Calculations with PET-OMAD-S, carried out in UPET, gave the maximum zone-centre phonon frequency without LO shift, transverse speed of sound and Poisson's ratio of 18 crystals of three elements shown in the table.

```
crystal	max. phonon at Γ, no LO shift (cm⁻¹)	transverse speed of sound (km/s)	Poisson's ratio
Mo6SbSe8 (R-3)	304.1	2.2	0.28
YInN2 (C2/m)	591.1	3.6	0.26
AlIn2N3 (P-3m1)	591.1	3.9	0.25
NiAsSe (P2_13)	245.4	2.8	0.29
SnPb4S5 (Immm)	214.0	1.9	0.29
GaIn4P5 (I-4m2)	338.1	2.6	0.29
AlAgSe2 (I-42d)	348.6	1.7	0.39
Pt6RhIr (P-6m2)	200.9	1.8	0.39
NaNO3 (R-3c)	1393.2	2.6	0.27
LaRu4As12 (Im-3)	259.6	3.2	0.24
AlRh2Mo (P4/mmm)	341.3	3.6	0.27
Sr6SnO8 (Fm-3m)	469.5	3.2	0.26
Y2C3N6 (C2/m)	2085.2	3.5	0.31
NaPt4Sb2 (R-3m)	202.9	1.1	0.39
CdPbAs2 (Aem2)	207.1	1.6	0.33
SrAgP (P6_3/mmc)	252.5	2.7	0.23
V2SiGe (Pmmm)	391.1	3.4	0.31
TaRuW2 (F-43m)	200.7	2.5	0.33
```

Crystals with a higher transverse speed of sound generally had a higher maximum zone-centre phonon frequency without LO shift, although the trend was not strict. The trend was broken by NiAsSe and AlAgSe2: although the transverse speed of sound was higher for NiAsSe (2.8 km/s) than for AlAgSe2 (1.7 km/s), the maximum zone-centre phonon frequency without LO shift of NiAsSe was lower, at 245.4 cm⁻¹ against 348.6 cm⁻¹. The maximum zone-centre phonon frequency without LO shift was highest for Y2C3N6 (2085.2 cm⁻¹) and lowest for TaRuW2 (200.7 cm⁻¹). A mean maximum zone-centre phonon frequency without LO shift of 1165.2 cm⁻¹ was found for the 4 crystals that contain nitrogen, against 284.0 cm⁻¹ for the others.